**Results for crystals of space group Pna2_1 that contain oxygen: lattice parameter b, lattice parameter a and formation energy**

Values of lattice parameter b, lattice parameter a and formation energy for 9 crystals of space group Pna2_1 that contain oxygen are given below. They were calculated with SevenNet at the SevenNet-0 level.

<table>
<tr><th>crystal</th><th>b (Å)</th><th>a (Å)</th><th>formation energy (eV/atom)</th></tr>
<tr><td>CO2</td><td>5.5270</td><td>4.1097</td><td>−0.8999</td></tr>
<tr><td>InCuO2</td><td>6.7845</td><td>6.5294</td><td>−0.9482</td></tr>
<tr><td>GeO2</td><td>7.2452</td><td>5.2452</td><td>−1.6634</td></tr>
<tr><td>GaInO3</td><td>5.3069</td><td>5.4199</td><td>−1.6776</td></tr>
<tr><td>LiGaO2</td><td>6.4615</td><td>5.4616</td><td>−2.0590</td></tr>
<tr><td>NbPO4</td><td>5.0102</td><td>5.4264</td><td>−2.0854</td></tr>
<tr><td>RbAlO2</td><td>7.9604</td><td>5.6953</td><td>−2.5708</td></tr>
<tr><td>LiAlO2</td><td>6.3446</td><td>5.3160</td><td>−2.7732</td></tr>
<tr><td>SiO2</td><td>7.1390</td><td>5.1298</td><td>−2.8460</td></tr>
</table>

The formation energy ranges from −2.8460 eV/atom for SiO2 to −0.8999 eV/atom for CO2. In this table the formation energy and the lattice parameter b show no clear relation.